### Log entry: mean nearest-neighbour distance, effective electron mass, density and band gap of crystals of four elements

This entry collects 14 crystals of four elements. For each one I list the mean nearest-neighbour distance, effective electron mass, density and band gap, calculated in Quantum ESPRESSO at the PBE+D3(BJ) level.

| crystal | mean nearest-neighbour distance (Å) | electron mass (mₑ) | density (g/cm³) | band gap (eV) |
|---|---|---|---|---|
| AlB5P3N3 (C2) | 1.6052 | 0.528 | 2.1 | 1.174 |
| RbNaCl2O8 (R3m) | 1.6969 | 0.644 | 2.4 | 4.530 |
| Al2GaBN4 (P-6m2) | 1.7584 | 0.291 | 3.3 | 1.867 |
| SrLi4Se2F2 (P4/mmm) | 2.3139 | 0.527 | 2.8 | 1.608 |
| GaInSeS (Cm) | 2.4488 | 0.225 | 5.3 | 1.047 |
| Li2Be2SbAs (P-6m2) | 2.4572 | 0.188 | 3.9 | 0.876 |
| LiAuICl (Pmm2) | 2.5105 | 0.282 | 5.8 | 1.288 |
| ZnCdBr2Cl2 (Cm) | 2.5648 | 0.315 | 4.5 | 3.073 |
| Na2Be2SbAs (P-6m2) | 2.5685 | 0.457 | 3.6 | 0.726 |
| Na4SrTe2F2 (P4/mmm) | 2.6180 | 0.375 | 2.9 | 0.676 |
| NaAuICl (Pmm2) | 2.6601 | 0.237 | 6.0 | 0.834 |
| K4SrSe2F2 (P4/mmm) | 2.7592 | 0.436 | 2.3 | 1.215 |
| SrCdAsI (Pmm2) | 2.8346 | 0.213 | 4.1 | 0.908 |
| NaLiHgTe2 (P-4m2) | 2.8961 | 0.074 | 5.4 | 0.394 |

The effective electron mass and the density tend to move in opposite directions in this table, although a few rows break the pattern. LiAuICl and Li2Be2SbAs do not fit the trend: effective electron mass 0.282 mₑ against 0.188 mₑ, yet density 5.8 g/cm³ against 3.9 g/cm³, so the density of LiAuICl is higher. There is one more case of this kind. Although the effective electron mass of SrLi4Se2F2 (0.527 mₑ) is larger than that of K4SrSe2F2 (0.436 mₑ), the density of SrLi4Se2F2 is higher, 2.8 g/cm³ compared with 2.3 g/cm³ for K4SrSe2F2. RbNaCl2O8 has the largest effective electron mass in the table (0.644 mₑ), and NaLiHgTe2 has the smallest effective electron mass (0.074 mₑ).